I ran PET-MAD-S 1.6 calculations in UPET for 13 films that contain copper, and the table gives the resulting surface energy and mean nearest-neighbour distance.

| crystal | crystal structure | film | surface energy (J/m²) | mean nearest-neighbour distance (Å) |
|---|---|---|---|---|
| CuAgBr2(11-20) | R3m | 6.3 Å | 0.06 | 2.464 |
| CuBSe2(110) | I-42d | 5.6 Å | 0.32 | 2.082 |
| CuAuSb2(10-10) | P-3m1 | 15.1 Å | 0.40 | 2.670 |
| CuS(0001) | P6_3/mmc | 21.6 Å | 0.69 | 2.202 |
| SrCaCu2P2(11-20) | P-3m1 | 4.0 Å | 1.06 | 2.425 |
| LaCu2Ge2(100) | I4/mmm | 8.4 Å | 1.36 | 2.541 |
| Al3Cu2Ir(100) | Cmmm | 6.3 Å | 1.37 | 2.531 |
| Cu9Au2Pt(0001) | P-3m1 | 19.2 Å | 1.38 | 2.592 |
| LiCu2Sn(10-10) | P6_3/mmc | 3.6 Å | 1.41 | 2.469 |
| Cu5Pd(100) | C2/m | 12.7 Å | 1.66 | 2.530 |
| Cu3Pt(111) | Cu3Au type | 10.6 Å | 1.70 | 2.579 |
| NiCu5(100) | C2/m | 4.1 Å | 1.73 | 2.437 |
| CuIr2(101) | I4/mcm | 3.5 Å | 1.74 | 2.500 |

I could not see any clear link between the mean nearest-neighbour distance and the surface energy in these results. The surface energy ranged from 0.06 J/m² for CuAgBr2(11-20) up to 1.74 J/m² for CuIr2(101).